# Crystals of two elements: band gaps

For 9 crystals of two elements, the band gaps listed here were obtained from calculations with PBE0@PBE, carried out in GPAW. Before these calculations, the structures were relaxed with a different method, r2SCAN+D3(BJ). The mean atomic mass given in the table is determined by the composition alone and does not derive from the calculations.

```
crystal  structure  band gap (eV)  mean atomic mass (u)
HgSe        P3_221            2.0                 139.8
Cs2S        rutile            2.6                  99.3
SnS2         Fd-3m            2.7                  60.9
HgS         P3_221            2.8                 116.3
GaS       P6_3/mmc            3.0                  50.9
AuCl3       P2_1/c            3.2                  75.8
AsI3           R-3            3.5                 113.9
PbI2          P3m1            3.6                 153.7
PbO           Pbcm            3.7                 111.6
```

The values of band gap lie between 2.0 eV, found for HgSe, and 3.7 eV, found for PbO. Comparison of the band gap with the mean atomic mass reveals no consistent tendency in either direction.